# Defect formation energy and maximum gap near the Fermi level across oxygen vacancies in crystals that contain oxygen

Tabulated are calculated defect formation energy and maximum gap near the Fermi level (r2SCAN, VASP) for 13 oxygen vacancies in crystals that contain oxygen.

| crystal | crystal structure | defect | defect formation energy (eV) | max. gap near the Fermi level (eV) |
|---|---|---|---|---|
| Y2O3 | R-3c | O vacancy, cell of 29 atoms | 0.7 | 3.04 |
| SiO2 | P2_13 | O vacancy (site 1 of 2), cell of 23 atoms | 1.1 | 6.18 |
| CdSnO3 | R32 | O vacancy (4-fold site), cell of 29 atoms | 3.8 | 0.24 |
| Li2NiO2 | Immm | O vacancy, cell of 44 atoms | 4.5 | 1.00 |
| MgZnO2 | Cm | O vacancy (site 3 of 8), cell of 31 atoms | 5.3 | 2.00 |
| MgCO3 | R-3c | O vacancy, cell of 39 atoms | 5.3 | 3.83 |
| RbNbO3 | Amm2 | O vacancy (next to 1 Nb), cell of 29 atoms | 5.4 | 2.37 |
| ZrTi2Pb3O9 | Pmm2 | O vacancy (site 5 of 6), cell of 29 atoms | 5.7 | 1.39 |
| Al2Ga2GeO8 | C2/m | O vacancy (next to 2 Al and 1 Ge), cell of 38 atoms | 5.7 | 2.78 |
| ScInSi2O7 | C2 | O vacancy (site 3 of 4), cell of 32 atoms | 5.7 | 3.60 |
| YScSiO5 | C2 | O vacancy (site 9 of 10), cell of 31 atoms | 6.2 | 3.01 |
| Na3LiAl4O8 | C2 | O vacancy (site 3 of 4), cell of 31 atoms | 6.6 | 3.32 |
| ScAlO3 | R3c | O vacancy, cell of 69 atoms | 7.1 | 2.90 |

- The O vacancy in SiO2 has the largest maximum gap near the Fermi level (6.18 eV), the O vacancy in CdSnO3 the smallest (0.24 eV).
- Across the table, the maximum gap near the Fermi level gives little indication of the defect formation energy.
- A mean maximum gap near the Fermi level of 4.26 eV holds for the 3 crystals that contain silicon, compared with 2.29 eV for the others.

Only neutral defects are considered, with atoms exchanged with the pure elements.